**Calculated Young's modulus and maximum zone-centre phonon frequency without LO shift of crystals of space group Cmcm**

Listed are 11 crystals of space group Cmcm together with their Young's modulus and maximum zone-centre phonon frequency without LO shift. The numbers come from calculations with PET-OMAD-S, run in UPET.

| crystal | Young's modulus (GPa) | max. phonon at Γ, no LO shift (cm⁻¹) |
|---|---|---|
| Zr2HfN3 | 359.9 | 529.26 |
| SrSn | 50.2 | 150.70 |
| VGaO4 | 144.7 | 941.79 |
| NbGe2 | 134.5 | 251.18 |
| BaSn | 30.9 | 142.81 |
| CaSn | 56.1 | 181.04 |
| NbB | 401.6 | 583.91 |
| NiB | 294.3 | 769.79 |
| HfSi | 201.7 | 399.22 |
| VAlO4 | 206.3 | 970.55 |
| SrPb | 39.9 | 114.36 |

Crystals with a higher maximum zone-centre phonon frequency without LO shift tend to have a higher Young's modulus as well, though the trend has exceptions. A case that breaks the pattern is VGaO4. Its maximum zone-centre phonon frequency without LO shift of 941.79 cm⁻¹ is higher than the 529.26 cm⁻¹ of Zr2HfN3, and yet its Young's modulus, at 144.7 GPa, is lower than the 359.9 GPa of Zr2HfN3.